What we had here were 13 crystals with the zinc-blende structure, and for each of them we calculated the density of states near the Fermi level and Fermi velocity with PBE, using GPAW 26.7.0.

| crystal | DOS within 0.2 eV of the Fermi level (states/eV per atom) | mean Fermi velocity (×10⁵ m/s) |
|---|---|---|
| PdSi | 0.45 | 9.5 |
| PdGe | 0.48 | 8.8 |
| GePb | 0.18 | 7.9 |
| HfN | 0.33 | 7.3 |
| GaGe | 0.62 | 7.2 |
| CdSb | 0.86 | 5.7 |
| AgTe | 0.89 | 5.4 |
| CdAs | 0.85 | 5.4 |
| CoN | 0.75 | 4.8 |
| CuS | 0.86 | 4.7 |
| MoN | 1.09 | 3.7 |
| CuO | 1.23 | 2.7 |
| FeSi | 1.60 | 2.0 |

FeSi stood out with the highest density of states near the Fermi level of the set, 1.60 states/eV per atom, and GePb with the lowest density of states near the Fermi level, 0.18 states/eV per atom. There was a rough trend the other way round: a higher Fermi velocity tended to come with a lower density of states near the Fermi level. CdSb and CoN were among the cases that broke the trend. With 5.7 ×10⁵ m/s, CdSb had a Fermi velocity that was higher than the 4.8 ×10⁵ m/s of CoN, and still its density of states near the Fermi level of 0.86 states/eV per atom was higher than the 0.75 states/eV per atom of CoN. We saw the same thing again with PdSi and GePb. Of the two, PdSi had the higher Fermi velocity (9.5 ×10⁵ m/s versus 7.9 ×10⁵ m/s), and still it had the higher density of states near the Fermi level, 0.45 states/eV per atom versus 0.18 states/eV per atom. We grouped together the 3 crystals that contain germanium. Their density of states near the Fermi level averaged 0.43 states/eV per atom, while the other crystals averaged 0.89 states/eV per atom.